Calculated band gap, volume per atom, density and formation energy for crystals of space group C2/m

Here we look at 14 crystals of space group C2/m. For each one, the table gives the band gap, volume per atom, density and formation energy, calculated with r2SCAN using the unnamed plane-wave code.

| crystal | band gap (eV) | volume per atom (Å³) | density (g/cm³) | formation energy (eV/atom) |
|---|---|---|---|---|
| W5Mo3N8 | 0.00 | 10.056 | 13.613 | -0.359 |
| WMo7N8 | 0.00 | 9.998 | 10.044 | -0.464 |
| Hf2Ta3 | 0.00 | 19.581 | 15.261 | 0.116 |
| Ta6Nb | 0.00 | 18.040 | 15.498 | 0.003 |
| Mg2Ge3 | 0.00 | 19.180 | 4.614 | 0.096 |
| Zn2Ge3 | 0.00 | 17.602 | 6.578 | 0.310 |
| Pb2TeSe | 0.86 | 32.150 | 8.018 | -0.580 |
| Mg2C3 | 1.87 | 10.843 | 2.592 | 0.045 |
| ScAlIn2O6 | 2.21 | 11.028 | 5.986 | -2.595 |
| ThTi2O6 | 3.44 | 12.890 | 6.065 | -3.621 |
| Pb2SO5 | 3.61 | 15.722 | 6.950 | -1.534 |
| La2ScAlO6 | 4.48 | 12.064 | 6.136 | -3.712 |
| Lu2ScAlO6 | 4.54 | 11.062 | 7.774 | -3.642 |
| ThZr2O6 | 5.02 | 14.712 | 6.402 | -3.826 |

- It helps to compare groups. Among the 6 crystals that contain oxygen, the band gap averages 3.88 eV, whereas the remaining crystals average 0.34 eV.
- Comparing any two crystals in the table, the one with the higher formation energy will usually have the smaller band gap. This is a general pattern rather than a rule without exceptions.
- We can see an exception when we compare Mg2C3 with WMo7N8. Mg2C3 has the higher formation energy (0.045 eV/atom against -0.464 eV/atom), and yet its band gap of 1.87 eV is larger than the 0.00 eV of WMo7N8.

Calculations of this kind do not tell us whether all of these crystals can actually be made. Some of them exist only on paper.